## Calculated band gap and energy above the bulk of sheets that contain selenium

Below are 17 sheets that contain selenium with their band gap and energy above the bulk, all calculated with r2SCAN+D3(BJ) using GPAW.

| crystal | form | band gap (eV) | energy above the bulk (J/m²) |
|---|---|---|---|
| NbSe2 | 2 layers | 0.00 | 0.48 |
| NbMoSe4 | single layer | 0.00 | 0.48 |
| WMoTeSe3 | 2 layers | 1.05 | 0.46 |
| Zn3SiSe | 3 layers | 0.00 | 0.42 |
| NbSnSe4 | single layer | 0.00 | 0.36 |
| ZrHfSe3S | 3 layers | 0.79 | 0.35 |
| BiSb3Te3Se3 | 2 layers | 0.54 | 0.33 |
| TaSnSeS3 | single layer | 0.00 | 0.33 |
| TiSnSe2S2 | single layer | 0.00 | 0.32 |
| GaSb3Te2Se4 | single layer | 0.43 | 0.32 |
| BiSbSe3 | single layer | 0.94 | 0.32 |
| Bi3SbTeSe3S2 | single layer | 1.10 | 0.31 |
| PtSn2Se5S | 2 layers | 1.54 | 0.31 |
| TiSn2Se3S3 | single layer | 0.34 | 0.30 |
| Sn2SeS3 | 3 layers | 1.22 | 0.30 |
| Ga2InTeSe2 | 2 layers | 1.43 | 0.26 |
| GaIn2Se3 | single layer | 2.16 | 0.25 |

Where the band gap is larger, the energy above the bulk tends to be lower. The tendency does not hold for WMoTeSe3 against TiSnSe2S2. With a band gap of 1.05 eV against 0.00 eV, WMoTeSe3 still has an energy above the bulk of 0.46 J/m², which is higher than the 0.32 J/m² of TiSnSe2S2.

Compare BiSbSe3 with TiSn2Se3S3 as well. The band gap of BiSbSe3 is larger (0.94 eV versus 0.34 eV), while its energy above the bulk is higher (0.32 J/m² versus 0.30 J/m²), which is another exception. The 3 crystals that contain niobium have a mean energy above the bulk of 0.44 J/m², the others one of 0.33 J/m².